In the following table, 11 crystals of space group R-3 are compared by their minimum direct gaps, as calculated with r2SCAN in GPAW 26.7.0. The crystal structures were relaxed beforehand with PBE. As a quantity determined by the formula, the mean atomic mass is not among the calculated results.

\begin{tabular}{lrr}
\hline
crystal & mean atomic mass (u) & minimum direct gap (eV) \\
\hline
Li2NbBiO6 & 41.2 & 1.9 \\
CaPtB2O6 & 35.3 & 2.7 \\
Ba2TaBiO6 & 76.1 & 2.9 \\
CaSnBi2O6 & 67.3 & 3.1 \\
Li2TaNbO6 & 38.4 & 3.4 \\
Ba2LaTaO6 & 69.1 & 4.2 \\
AlGaO3 & 28.9 & 4.6 \\
CaSnB2O6 & 27.6 & 4.7 \\
LiTaO3 & 47.2 & 4.9 \\
CaSnF6 & 34.1 & 6.3 \\
BaSnF6 & 46.3 & 6.5 \\
\hline
\end{tabular}

Among these crystals, BaSnF6 shows the largest minimum direct gap (6.5 eV), while Li2NbBiO6 shows the smallest (1.9 eV). No clear relation between the minimum direct gap and the mean atomic mass is apparent in this table. Separating the 3 crystals that contain bismuth from the rest gives mean minimum direct gap values of 2.6 eV and 4.7 eV respectively.